Here we collect 8 crystals of space group I-4 and list their band gap, effective hole mass and density. All values were calculated with r2SCAN, using VASP. Not every crystal in this list is necessarily one that can be made. Calculations like these do not decide that, and some of the crystals exist only on paper.

| crystal | band gap (eV) | hole mass (mₑ) | density (g/cm³) |
|---|---|---|---|
| Li2ZnSnS4 | 2.733 | 0.6 | 3.183 |
| In2CdS4 | 2.020 | 0.5 | 4.263 |
| ZnGa2Se4 | 2.025 | 0.3 | 5.107 |
| MgAg2SiTe4 | 1.304 | 0.4 | 5.176 |
| AlInCdTe4 | 1.785 | 0.3 | 5.266 |
| ZnCuAgSiSe4 | 0.715 | 0.3 | 5.332 |
| BeAg2SnSe4 | 0.850 | 0.3 | 5.585 |
| YGa2InN4 | 1.685 | 1.3 | 5.958 |

Compare band gap and density and you find that the larger the band gap, the lower the density, in most but not all cases. The tendency does not hold everywhere. Take YGa2InN4 and ZnCuAgSiSe4: YGa2InN4 has the larger band gap, 1.685 eV against 0.715 eV, but its density of 5.958 g/cm³ is higher than the 5.332 g/cm³ of ZnCuAgSiSe4. If we sort the table by density, YGa2InN4 comes out on top with 5.958 g/cm³ and Li2ZnSnS4 at the bottom with 3.183 g/cm³.